### Elastic constant C12 and elastic constant C11 of crystals of two elements

In the table, 19 crystals of two elements are given with their elastic constant C12 and elastic constant C11, which were obtained from SevenNet-l3i5 calculations in SevenNet 0.13.0.

```
crystal,structure,C12 (GPa),C11 (GPa)
TaC,zinc blende,188.12,293
ScAl3,Cu3Au type,54.41,142
K3Bi,Fm-3m,11.69,13
Li2La,cubic Laves,19.42,32
AlP,rock salt,57.02,192
SrHg,CsCl type,19.05,48
Co7Ru,Im-3m,173.01,146
MgO,rock salt,81.47,240
TiO2,P6_222,51.92,88
Ni3Sn,Cu3Au type,134.80,218
Ti3Ni5,Im-3m,166.34,162
TmN,rock salt,89.01,339
NbZn3,Cu3Au type,111.16,164
Zr3N4,I-43d,125.22,158
HfO2,fluorite,106.81,543
PtW3,Cu3Au type,284.50,339
ZnS,rock salt,76.19,112
Th2Ag,I4/mcm,75.26,87
ZnTe,P6_422,32.25,73
```

Among the listed crystals, the elastic constant C12 is highest for PtW3, at 284.50 GPa, and lowest for K3Bi, at 11.69 GPa. A tendency can be seen for the elastic constant C11 to be higher in crystals whose elastic constant C12 is higher. This does not hold for every pair. Co7Ru has a higher elastic constant C12 than MgO (173.01 GPa against 81.47 GPa), but a lower elastic constant C11 (146 GPa against 240 GPa).